Density and lattice parameter a for a set of crystals of the CsCl type

This table holds the density and lattice parameter a that I calculated for 19 crystals of the CsCl type. The calculations were done with LDA in VASP. I derived the mean atomic mass from each formula. It is not a calculated result.

| crystal | mean atomic mass (u) | density (g/cm³) | a (Å) |
|---|---|---|---|
| BAs | 42.9 | 5.9 | 2.8866 |
| TiFe | 51.9 | 7.2 | 2.8856 |
| TiAl | 37.4 | 4.1 | 3.1257 |
| CeZn | 102.8 | 7.9 | 3.5084 |
| ScAl | 36.0 | 3.3 | 3.3129 |
| CoH | 30.0 | 7.8 | 2.3357 |
| ScPd | 75.7 | 7.4 | 3.2350 |
| SnS | 75.4 | 6.1 | 3.4579 |
| SrTl | 146.0 | 7.8 | 3.9546 |
| MoSb | 108.9 | 10.4 | 3.2665 |
| GaCo | 64.3 | 9.6 | 2.8132 |
| LuBe | 92.0 | 9.0 | 3.2414 |
| PbS | 119.6 | 9.0 | 3.5398 |
| MnZn | 60.2 | 8.3 | 2.8928 |
| ScZn | 55.2 | 5.3 | 3.2612 |
| WBi | 196.4 | 16.9 | 3.3788 |
| NbRu | 97.0 | 10.6 | 3.1218 |
| AgCl | 71.7 | 6.8 | 3.2784 |
| SrMg | 56.0 | 2.8 | 4.0469 |

On the whole, a higher mean atomic mass goes with a higher density in this table. An exception is SrMg: its mean atomic mass (56.0 u) is higher than that of CoH (30.0 u), yet its density (2.8 g/cm³) is lower than that of CoH (7.8 g/cm³). SrMg has the heavier atoms but is less dense than CoH. The reason is the volume: each atom of SrMg takes up 33.14 Å³, against 6.37 Å³ in CoH, and density is mean atomic mass divided by volume per atom. I record a further deviation for SrTl relative to GaCo: the mean atomic mass of SrTl (146.0 u) is higher than that of GaCo (64.3 u), whereas the density of SrTl (7.8 g/cm³) is lower than that of GaCo (9.6 g/cm³). Although the atoms of SrTl are heavier than those of GaCo, SrTl is the less dense of the two. This follows from the volume per atom, which is 30.92 Å³ for SrTl and 11.13 Å³ for GaCo. Since density is mean atomic mass over that volume, the extra room outweighs the extra mass. The densities here are likely slightly too high, since LDA usually gives volumes slightly smaller than measured.